Minimum optical phonon frequency and volume per atom of crystals of space group Cm that contain sulfur

We calculated minimum optical phonon frequency and volume per atom for 13 crystals of space group Cm that contain sulfur with r2SCAN. The unnamed code was used for all runs. The results are listed below.

```
crystal,min. optical phonon at Γ (cm⁻¹),volume per atom (Å³)
BeCu2SiSeS3,101.7,17.3
ZnCu2SiSeS3,78.1,18.6
AlGaW2S8,84.3,19.2
Zn3CdSeS3,51.8,21.7
ZnCu2SnSe3S,61.4,22.2
Li2MgSiSe3S,83.5,22.5
Zn2HgSeS2,36.7,22.5
CdCu2SnSe3S,50.3,23.7
MgAu2SiSe3S,-34.9,23.8
CdCu2PbTeS3,54.0,24.1
CaMg2ZnCd2S6,45.6,24.3
ZnAu2SnSe3S,-44.1,25.1
ZnAg2SnSe3S,34.5,25.4
```

The volume per atom and the minimum optical phonon frequency tend to move in opposite directions in this table. The tendency does not hold for CdCu2PbTeS3 and Zn2HgSeS2. Here CdCu2PbTeS3 has the larger volume per atom, 24.1 Å³ against 22.5 Å³, but a higher minimum optical phonon frequency, 54.0 cm⁻¹ against 36.7 cm⁻¹. Li2MgSiSe3S is another exception. It has the larger volume per atom (22.5 Å³ against 21.7 Å³ for Zn3CdSeS3), but its minimum optical phonon frequency is higher: 83.5 cm⁻¹ against 51.8 cm⁻¹. MgAu2SiSe3S and CdCu2PbTeS3 are close in volume per atom (23.8 Å³, 24.1 Å³) but not in minimum optical phonon frequency (-34.9 cm⁻¹, 54.0 cm⁻¹). Averaged over the 4 crystals that contain silicon, the volume per atom is 20.6 Å³. Over the remaining crystals it is 23.1 Å³. Down the group, with only one element changed, the volume per atom changes direction along the way: ZnCu2SnSe3S 22.2 Å³, ZnAg2SnSe3S 25.4 Å³, ZnAu2SnSe3S 25.1 Å³.

Imaginary phonon frequencies are given as negative numbers in this table. Where one appears, the structure is not stable in this form.